We report the effective electron mass and band gap of 8 crystals that contain tin. Every value results from a calculation with LDA in GPAW. We relax all crystal structures with r2SCAN+rVV10 before these calculations.

\begin{tabular}{lrrr}
\hline
crystal & structure & electron mass (mₑ) & band gap (eV) \\
\hline
SnPBr & P3m1 & 0.4 & 0.5 \\
GeSnBi4Te8 & C2/m & 0.1 & 0.5 \\
GeSnS4 & P-3m1 & 0.4 & 0.5 \\
HfPt2SnS8 & P2/m & 0.4 & 0.8 \\
SnPb3O6 & R3 & 0.8 & 1.8 \\
SnICl & Pnma & 0.4 & 2.3 \\
SrSnBr4 & P4/nmm & 0.5 & 2.3 \\
Ge3SnO6 & R3 & 1.2 & 2.8 \\
\hline
\end{tabular}

A larger band gap mostly goes with a larger effective electron mass in this set. Compared with SnPb3O6, SnICl has a larger band gap (2.3 eV against 1.8 eV), yet a smaller effective electron mass (0.4 mₑ against 0.8 mₑ), contrary to the trend.